## Data on crystals of space group I4_1/a that contain oxygen: lattice parameter c, density, minimum direct gap and mean nearest-neighbour distance

Listed here are 12 crystals of space group I4_1/a that contain oxygen with their lattice parameter c, density, minimum direct gap and mean nearest-neighbour distance. All values were calculated with PBE in GPAW 26.7.0.

\begin{tabular}{lrrrr}
\hline
crystal & c (Å) & density (g/cm³) & minimum direct gap (eV) & mean nearest-neighbour distance (Å) \\
\hline
RbReO4 & 13.4895 & 4.6 & 4.322 & 1.9501 \\
CaMoO4 & 11.5769 & 4.1 & 3.392 & 1.8959 \\
SrWO4 & 12.1344 & 6.1 & 4.443 & 1.9320 \\
ZrSiO4 & 10.6044 & 5.0 & 4.253 & 1.7537 \\
CaSeO4 & 11.9055 & 3.9 & 3.392 & 1.8075 \\
BaWO4 & 12.9036 & 6.1 & 4.626 & 1.9595 \\
YVO4 & 11.2810 & 4.7 & 2.694 & 1.8428 \\
SnSiO4 & 10.9560 & 5.8 & 1.861 & 1.7474 \\
ZrHfO4 & 10.4899 & 8.1 & 4.388 & 2.0665 \\
ZrGeO4 & 10.6761 & 5.9 & 3.850 & 1.8616 \\
BiVO4 & 11.7622 & 6.8 & 2.162 & 1.8588 \\
SrMoO4 & 12.2065 & 4.5 & 3.640 & 1.9183 \\
\hline
\end{tabular}

For minimum direct gap, the extremes are BaWO4 with 4.626 eV and SnSiO4 with 1.861 eV. On the whole, the mean nearest-neighbour distance follows the minimum direct gap, with a larger minimum direct gap usually accompanied by a larger mean nearest-neighbour distance. Compared with CaMoO4, ZrSiO4 has the larger minimum direct gap (4.253 eV against 3.392 eV), but its mean nearest-neighbour distance, 1.7537 Å, is smaller than the 1.8959 Å of CaMoO4. Likewise, the pair of CaSeO4 and BiVO4 does not follow the pattern, since CaSeO4 has the larger minimum direct gap (3.392 eV against 2.162 eV) while its mean nearest-neighbour distance (1.8075 Å) is smaller than that of BiVO4 (1.8588 Å).